### The density of states near the Fermi level and distance to the site's neighbours of point defects in crystals that contain silicon

Listed below are 10 point defects in crystals that contain silicon together with their density of states near the Fermi level and distance to the site's neighbours, as calculated in the unnamed code at the r2SCAN level.

```
crystal    crystal structure                      defect  DOS within 0.4 eV of the Fermi level (states/eV per atom)  mean distance to neighbours (Å)
ZrNi2Si2              I4/mmm  Fe-doped, cell of 25 atoms                                                      0.565                            2.248
Ta2Si                 I4/mcm                      25% As                                                      0.571                            2.641
SiGe5Sn4                Imm2                      25% Sb                                                      0.237                            2.652
Mo3Si5Ge                Fmm2  Al-doped, cell of 27 atoms                                                      0.204                            2.656
PdPt3Si4                  Pm  Ga-doped, cell of 32 atoms                                                      0.235                            2.656
TaSi2                 P6_222                    16.7% Hf                                                      0.250                            2.724
WMoSi2Ge2               Amm2                      25% Hf                                                      0.217                            2.725
Hf3Si2                P4/mbm                    2.78% Nb                                                      0.604                            2.733
TiTaSi2                P-6m2  Nb-doped, cell of 36 atoms                                                      0.459                            2.814
BaSi2              CdI2 type                    11.1% Sc                                                      0.273                            3.063
```

For the distance to the site's neighbours, the extremes are BaSi2 with 11.1% Sc (3.063 Å) and Fe-doped ZrNi2Si2 (2.248 Å), the former being the largest and the latter the smallest. Knowing the distance to the site's neighbours of a crystal here tells us little about its density of states near the Fermi level.